The table lists the band gaps of 8 crystals that contain nitrogen, calculated with PBEsol in GPAW. All structures were relaxed with LDA before these calculations. The mean atomic mass column follows directly from each formula and was not calculated.

| crystal | structure | mean atomic mass (u) | band gap (eV) |
|---|---|---|---|
| In5BN6 | P31m | 55.75 | 0.214 |
| ScGaN2 | R-3m | 35.67 | 1.323 |
| Zn2SiGeN4 | P2_1 | 35.94 | 2.836 |
| Hf3TiN4 | Pm-3m | 79.92 | 0.000 |
| Ge2SiN4 | P2_1/m | 32.77 | 3.110 |
| Li5AlTeN2 | P4/mmm | 24.14 | 0.476 |
| NbCrN2 | R-3m | 43.23 | 0.000 |
| WMo3N2 | C2/m | 83.28 | 0.000 |

On the whole, the mean atomic mass falls as the band gap rises. Zn2SiGeN4 and Li5AlTeN2 run against this: Zn2SiGeN4 has the larger band gap (2.836 eV against 0.476 eV), yet its mean atomic mass is higher, 35.94 u against 24.14 u.